**Effective hole mass, formation energy and effective electron mass in a set of crystals of space group Pm that contain antimony**

For 13 crystals of space group Pm that contain antimony, the effective hole mass, formation energy and effective electron mass were calculated with PBEsol using GPAW 26.7.0. The results are collected in the following table. The column for mean atomic mass requires no calculation, since it is determined by the chemical formula.

```
crystal	hole mass (mₑ)	formation energy (eV/atom)	electron mass (mₑ)	mean atomic mass (u)
Al2BiSb	0.078	-0.0106	0.032	96.2
Al3Ga2InSb6	0.100	-0.1113	0.041	88.8
Al4Ga4SbAs7	0.140	-0.3326	0.058	64.6
Al5GaSb5As	0.142	-0.1548	0.070	74.0
Al2In2SbAsP2	0.145	-0.2475	0.088	67.8
Al5GaSb3As3	0.157	-0.2366	0.089	66.2
Al5GaSbAs5	0.225	-0.3461	0.107	58.4
Al3InSb2As2	0.172	-0.2179	0.117	73.6
Al3GaInSb5	0.119	-0.1032	0.132	87.4
Al8SbAs7	0.286	-0.3770	0.149	53.9
Al10Sb3As2P5	0.289	-0.3607	0.281	47.0
Al5SbAsP3	0.334	-0.4153	0.289	42.5
Sb4SeS3I4	0.813	-0.4325	0.401	97.5
```

In general, the formation energy is lower where the effective hole mass is larger. Against this tendency, Al3InSb2As2 has a larger effective hole mass than Al4Ga4SbAs7 (0.172 mₑ and 0.140 mₑ) but a higher formation energy (-0.2179 eV/atom and -0.3326 eV/atom). The crystals Al4Ga4SbAs7 and Al5GaSb5As have nearly the same effective hole mass (0.140 mₑ and 0.142 mₑ) but clearly different values of formation energy (-0.3326 eV/atom and -0.1548 eV/atom). The largest effective hole mass in the table belongs to Sb4SeS3I4 (0.813 mₑ), whereas the smallest effective hole mass is found for Al2BiSb (0.078 mₑ).

Not all of these crystals need exist in practice. Calculations of this kind cannot show whether they can be made, and some exist only on paper.